### Maximum gap near the Fermi level and maximum shift of a host atom of silicon interstitials

For 6 silicon interstitials, the maximum gap near the Fermi level and maximum shift of a host atom were calculated with PBEsol, using GPAW 26.7.0, and the results are collected in the following table.

| crystal | crystal structure | defect | max. gap near the Fermi level (eV) | max. shift of a host atom (Å) |
|---|---|---|---|---|
| Si3Ge3N8 | R3 | Si interstitial, cell of 29 atoms | 1.287 | 1.37 |
| HfSiC2 | R3m | Si interstitial, cell of 29 atoms | 1.005 | 0.23 |
| Si | diamond | Si interstitial, cell of 55 atoms | 0.408 | 0.11 |
| Si3Ge5 | Pmm2 | Si interstitial, cell of 33 atoms | 0.389 | 0.07 |
| SiC | P6_3mc | Si interstitial, cell of 33 atoms | 0.308 | 0.20 |
| Ge2SiN4 | P2_1/m | Si interstitial, cell of 29 atoms | 1.466 | 0.51 |

A tendency can be seen in the table: a larger maximum shift of a host atom mostly comes with a larger maximum gap near the Fermi level. Not every pair follows this pattern. For the Si interstitial in Si3Ge3N8 the maximum shift of a host atom is 1.37 Å and for the Si interstitial in Ge2SiN4 it is 0.51 Å, so the Si interstitial in Si3Ge3N8 has the larger maximum shift of a host atom, yet the maximum gap near the Fermi level of the Si interstitial in Si3Ge3N8, 1.287 eV, is smaller than the 1.466 eV of the Si interstitial in Ge2SiN4. The Si interstitial in Si3Ge3N8 shows the largest maximum shift of a host atom in the table (1.37 Å), while the smallest belongs to the Si interstitial in Si3Ge5 (0.07 Å). For the 3 crystals that contain germanium, the maximum shift of a host atom averages 0.65 Å, against 0.18 Å for the other crystals.